These are calculated values, not measured ones: density of states near the Fermi level, maximum shift of a host atom and defect formation energy for 17 point defects in crystals that contain molybdenum, computed with PBEsol using the unnamed plane-wave code.

```
crystal     crystal structure                                                                    defect  DOS within 0.4 eV of the Fermi level (states/eV per atom)  max. shift of a host atom (Å)  defect formation energy (eV)
Ti5Ir6Mo                   Pm                                Ir vacancy (site 4 of 6), cell of 23 atoms                                                      0.733                          0.230                           2.4
AgMo3                    P2/m                                          N interstitial, cell of 25 atoms                                                      0.693                          0.188                          -0.8
TiMo6                    C2/m                                          C interstitial, cell of 29 atoms                                                      0.616                          0.367                           0.8
TaW5Mo2                    Pm                  W vacancy (next to 1 Mo, 1 Ta and 6 W), cell of 31 atoms                                                      0.533                          0.089                           4.0
W6Mo                     C2/m                        W vacancy (next to 2 Mo and 6 W), cell of 27 atoms                                                      0.501                          0.038                           3.5
TiMo2SiC4                P3m1                                 C vacancy (site 6 of 8), cell of 47 atoms                                                      0.481                          0.452                           0.5
NbMoN2                  P-6m2                                       Mo-on-Nb antisite, cell of 36 atoms                                                      0.434                          0.014                           1.4
TiMoN2                   C2/m                                Mo vacancy (site 3 of 3), cell of 31 atoms                                                      0.429                          0.160                           2.5
MoN                  P6_3/mmc                                Mo vacancy (site 2 of 2), cell of 31 atoms                                                      0.394                          0.091                           0.4
W2MoN3                  P-6m2  B interstitial, +2% biaxial strain in the (0001) plane, cell of 25 atoms                                                      0.393                          1.648                           1.3
WMoN2                    P3m1                                          C interstitial, cell of 33 atoms                                                      0.383                          0.255                           7.5
TiNb2MoSi8               C222          Si vacancy (next to 1 Mo, 3 Nb, 9 Si and 1 Ti), cell of 23 atoms                                                      0.381                          0.173                           2.1
HfMoCN                   P3m1                                         N-on-C antisite, cell of 36 atoms                                                      0.361                          0.015                          -1.7
W2MoSi4Ge2                 Cm    Mo-on-Ge antisite (next to 3 Ge, 3 Mo, 2 Si and 2 W), cell of 27 atoms                                                      0.305                          0.071                           2.6
Sr4AlMoO8                Cmmm                                O vacancy (next to 1 Al), cell of 27 atoms                                                      0.270                          0.271                           5.1
Al8Mo3                   C2/m                               Mo vacancy (12-fold site), cell of 32 atoms                                                      0.246                          0.153                           0.8
MoB4                     Immm                                          H interstitial, cell of 41 atoms                                                      0.110                          0.090                           1.2
```

The maximum shift of a host atom does not follow the density of states near the Fermi level in any clear way across these crystals. The 5 crystals that contain titanium have a mean density of states near the Fermi level of 0.528 states/eV per atom, against 0.385 states/eV per atom for the rest.

These are neutral defects, and the energies assume exchange of atoms with the pure elements.